# Drude plasma energy and lattice parameter a of crystals of space group P4mm

For 13 crystals of space group P4mm, the Drude plasma energy and lattice parameter a were calculated with r2SCAN in the unnamed code and are given in the table.

```json
[
  {"crystal": "CuPtIrRu", "Drude plasma energy (eV)": 5.93, "a (Å)": 2.718},
  {"crystal": "TiAlCoCu", "Drude plasma energy (eV)": 4.12, "a (Å)": 2.813},
  {"crystal": "TaAlCoCu", "Drude plasma energy (eV)": 4.66, "a (Å)": 2.816},
  {"crystal": "Al3NiCuIr", "Drude plasma energy (eV)": 4.55, "a (Å)": 2.948},
  {"crystal": "TaNbRu3W", "Drude plasma energy (eV)": 4.84, "a (Å)": 2.990},
  {"crystal": "NbGaRhRu", "Drude plasma energy (eV)": 4.73, "a (Å)": 3.018},
  {"crystal": "TiTaNbRu3", "Drude plasma energy (eV)": 4.52, "a (Å)": 3.067},
  {"crystal": "ZrTaNbRu3", "Drude plasma energy (eV)": 4.60, "a (Å)": 3.123},
  {"crystal": "TiCuRuW", "Drude plasma energy (eV)": 3.64, "a (Å)": 3.123},
  {"crystal": "HfTaNbRu3", "Drude plasma energy (eV)": 4.27, "a (Å)": 3.129},
  {"crystal": "NbCuRhRu", "Drude plasma energy (eV)": 4.12, "a (Å)": 3.163},
  {"crystal": "Ni2Ir2SiGe", "Drude plasma energy (eV)": 3.47, "a (Å)": 3.548},
  {"crystal": "Zr2Ti2SiGe", "Drude plasma energy (eV)": 3.58, "a (Å)": 3.846}
]
```

Drude plasma energy ranges from 3.47 eV for Ni2Ir2SiGe to 5.93 eV for CuPtIrRu. Where the Drude plasma energy is higher, the lattice parameter a is mostly smaller. The tendency fails for ZrTaNbRu3 and TiAlCoCu. Although ZrTaNbRu3 has the higher Drude plasma energy (4.60 eV against 4.12 eV), its lattice parameter a is larger (3.123 Å against 2.813 Å). Compare TiCuRuW and Zr2Ti2SiGe: Drude plasma energy 3.64 eV and 3.58 eV, lattice parameter a 3.123 Å and 3.846 Å. Similar in one, clearly apart in the other.